Below are 13 crystals that contain phosphorus. For each, volume per atom and formation energy were calculated with PBEsol, using GPAW.

| crystal | structure | volume per atom (Å³) | formation energy (eV/atom) |
|---|---|---|---|
| Al2In2As3P | Pmm2 | 24.6 | −0.324 |
| Nb5P6 | P6_3/mcm | 16.4 | −0.752 |
| NbVAsP | Imm2 | 15.1 | −0.819 |
| ZnSiP2 | I-42d | 18.8 | −0.319 |
| Zr3P2S3 | P-62m | 19.1 | −1.270 |
| Mg3SbAsP4 | P-43m | 23.8 | −0.130 |
| TlBAsP | R3m | 19.7 | 0.335 |
| LuPO4 | P6_222 | 13.7 | −2.964 |
| TiSiP2O | Cc | 18.2 | −0.933 |
| Mo2AsP3 | Cm | 14.9 | −0.514 |
| K2NaP | P6_3mc | 30.9 | −0.227 |
| In2AsP | Ima2 | 26.6 | −0.207 |
| In4SbAsP2 | I-42m | 28.0 | −0.157 |

- The formation energy is highest for TlBAsP (0.335 eV/atom) and lowest for LuPO4 (−2.964 eV/atom).
- Where the volume per atom is larger, the formation energy is mostly higher too.
- Compare Zr3P2S3 and Mo2AsP3. For Zr3P2S3, the volume per atom is 19.1 Å³, for Mo2AsP3 it is 14.9 Å³. So the volume per atom of Zr3P2S3 is larger. But the formation energy of Zr3P2S3, −1.270 eV/atom, is lower than that of Mo2AsP3, −0.514 eV/atom.
- For the 7 crystals that contain arsenic, the formation energy averages −0.259 eV/atom. For the remaining crystals it averages −1.077 eV/atom.